## Table of density, mean nearest-neighbour distance and band gap for crystals of space group P31m

Calculations with PBEsol in VASP 6.6.1 gave the density, mean nearest-neighbour distance and band gap of 12 crystals of space group P31m, which are listed in the table.

```
crystal        density (g/cm³)  mean nearest-neighbour distance (Å)  band gap (eV)
Al5BN6                     3.3                                1.762          4.444
Sc2AlGa3P5N                3.4                                2.237          0.214
Al6Sb5As                   4.2                                2.584          0.881
Si2SnC                     4.5                                2.007          0.219
YSc3Ga3In2P9               4.7                                2.598          0.000
Y2Sc3Al3InN9               5.3                                2.169          0.961
Ga5InAs6                   5.4                                2.463          0.190
AlGa2In3Sb6                5.4                                2.701          0.000
Sr3Zn6Sb3AsP2              5.5                                2.649          0.000
Al3Tl3Sb2AsP3              5.7                                2.488          0.000
YSc3Ga3In2Sb9              6.4                                2.879          0.000
Hg3SeS2                    7.7                                2.566          0.000
```

The mean nearest-neighbour distance was largest for YSc3Ga3In2Sb9 and smallest for Al5BN6, with values of 2.879 Å and 1.762 Å. A larger band gap tended to go with a smaller mean nearest-neighbour distance in this table. An example that did not follow was Al6Sb5As against Ga5InAs6. The band gap was 0.881 eV for Al6Sb5As and 0.190 eV for Ga5InAs6, yet the mean nearest-neighbour distance of Al6Sb5As (2.584 Å) was larger than that of Ga5InAs6 (2.463 Å).